**Computed mean nearest-neighbour distance and density for crystals of space group Pm**

Using PBEsol in VASP 6.6.1, we calculated the mean nearest-neighbour distance and density of 16 crystals of space group Pm, and the results are collected in the table below. Mean atomic masses come straight from the formulae rather than from the calculations.

| crystal | mean nearest-neighbour distance (Å) | mean atomic mass (u) | density (g/cm³) |
|---|---|---|---|
| TiPtIr2Si4 | 2.4247 | 92 | 10.40 |
| Cd3Ni3Te4 | 2.5774 | 102 | 7.68 |
| Cd3Ni3Se4 | 2.4558 | 83 | 7.10 |
| Ni8Si7Ge | 2.2734 | 46 | 6.40 |
| Al10Ni3PtRh | 2.4518 | 50 | 5.23 |
| NiCu2Ag3Sn2 | 2.6959 | 93 | 9.80 |
| Bi5As3Te6 | 2.9051 | 145 | 7.86 |
| Co2Ni2SiGe | 2.3043 | 56 | 8.57 |
| AlGa2In5Sb5P3 | 2.5651 | 90 | 5.20 |
| Ti3PdSi4 | 2.4598 | 45 | 5.18 |
| SiGe2Sn4Pb | 2.6047 | 107 | 5.88 |
| In6As4PN | 2.4615 | 86 | 5.68 |
| ZrNi2PdSi4 | 2.3655 | 53 | 6.33 |
| In3Ag3Bi2 | 2.8912 | 136 | 9.48 |
| Ga2In3Tl3C6 | 2.1368 | 84 | 8.27 |
| Zn3WN4 | 1.8858 | 55 | 7.29 |

For mean nearest-neighbour distance, Bi5As3Te6 sits at the upper end of the table with 2.9051 Å and Zn3WN4 at the lower end with 1.8858 Å. A higher mean atomic mass tends to go with a larger mean nearest-neighbour distance in this table. The trend is not without exceptions. The mean atomic mass of Ga2In3Tl3C6 is higher than that of Ti3PdSi4, 84 u compared with 45 u, but the mean nearest-neighbour distance of Ga2In3Tl3C6 is smaller: 2.1368 Å against 2.4598 Å.